# Shear modulus and elastic constant C11 of crystals of space group R-3m

Here we look at 9 crystals of space group R-3m. The table shows their shear modulus and elastic constant C11. We calculated these values with PBEsol, using the unnamed code.

| crystal | shear modulus (GPa) | C11 (GPa) |
|---|---|---|
| Ti3Co4Ag | 46.9 | 293 |
| SnPb6S7 | 33.1 | 102 |
| Ta6Al7 | 99.1 | 315 |
| ScNbC2 | 172.8 | 476 |
| K4PBr | 6.1 | 23 |
| Cu4GeTe5 | 30.5 | 118 |
| ZnCN2 | 33.0 | 157 |
| Sc4InN5 | 139.5 | 417 |
| Nb2V3Mo | 64.6 | 289 |

There is a tendency in the table. Crystals with a higher elastic constant C11 generally show a higher shear modulus. It holds for most crystals, but not necessarily for all. Take Ti3Co4Ag and Nb2V3Mo as a counterexample. Their elastic constant C11 values are 293 GPa and 289 GPa. Their shear modulus values are 46.9 GPa and 64.6 GPa. So Ti3Co4Ag has the higher elastic constant C11, but its shear modulus is lower.